UPET 0.3.1 was used with PET-MAD-S 1.6 to calculate volume per atom and transverse speed of sound. The calculations cover 13 crystals of space group Cm. The table below gives the results. Unlike the other values, the mean atomic mass requires no calculation. The formula determines it.

```
crystal      volume per atom (Å³)  transverse speed of sound (km/s)  mean atomic mass (u)
Nb2V2N5                     10.32                              4.59                 39.75
Si7GeSn3C3                  18.09                              3.41                 47.24
ZrHfTi2N4                   10.81                              4.17                 52.68
AlIn2AsN2                   16.86                              2.77                 59.93
AlGaIn4P6                   23.82                              2.90                 61.82
Zn4HgSe2S3                  22.01                              2.24                 71.62
Zr3Hf3CN5                   11.94                              3.96                 74.27
WMoAsP3                     15.38                              3.71                 74.61
HfNbN2                      11.27                              3.42                 74.85
Zn3Hg2PbSe6                 26.77                              1.27                106.53
Ta5NbN3                     13.37                              2.76                115.52
Al2GaAu3Te6                 30.73                              1.48                123.35
Ge2Pb3C                     27.29                              1.63                129.81
```

For Nb2V2N5, the transverse speed of sound is 4.59 km/s. No other crystal in the table reaches this value. At the other end, Zn3Hg2PbSe6 has the lowest transverse speed of sound, 1.27 km/s. The transverse speed of sound and the volume per atom mostly move in opposite directions. Where the transverse speed of sound is higher, the volume per atom is usually smaller. Si7GeSn3C3 and Ta5NbN3 are an example of an exception. Although the transverse speed of sound of Si7GeSn3C3 is higher, at 3.41 km/s against 2.76 km/s, its volume per atom is larger, at 18.09 Å³ against 13.37 Å³. The mean transverse speed of sound is 3.61 km/s for the 6 crystals that contain nitrogen and 2.38 km/s for all others.